The bulk modulus, elastic constant C44 and elastic constant C33 given here for 14 crystals of space group R-3m came from PET-MAD-S 1.6 calculations run in UPET.

```
crystal   bulk modulus (GPa)  C44 (GPa)  C33 (GPa)
CsRbH2                  11.0      12.83       22.3
Li                      13.4       5.20       31.3
SnPb6S7                 55.9      42.11       78.0
CdPb3S4                 60.8      32.02       89.8
Li7Ag2N3                64.3      23.42      245.6
MgAl7                   76.8      36.86      134.1
SiGe                    78.4      42.42      155.4
ZnAl7                   83.7      30.88      133.9
GaPd3Pb2               100.5      10.31      181.2
In2CS                  104.5      43.49      208.8
HfNbV4                 127.8      54.70      187.3
Ta4Nb3C7               233.5     191.27      343.8
Ta3NbC4                244.2     197.72      354.7
Hf3MoC4                246.0     192.66      417.4
```

At the two ends of the range of elastic constant C44 stood Ta3NbC4 with 197.72 GPa and Li with 5.20 GPa. Where the elastic constant C44 was higher, the bulk modulus was mostly higher too. SnPb6S7 and GaPd3Pb2 did not fit this. The elastic constant C44 of SnPb6S7 was higher (42.11 GPa against 10.31 GPa), but its bulk modulus, 55.9 GPa, was lower than the 100.5 GPa of GaPd3Pb2.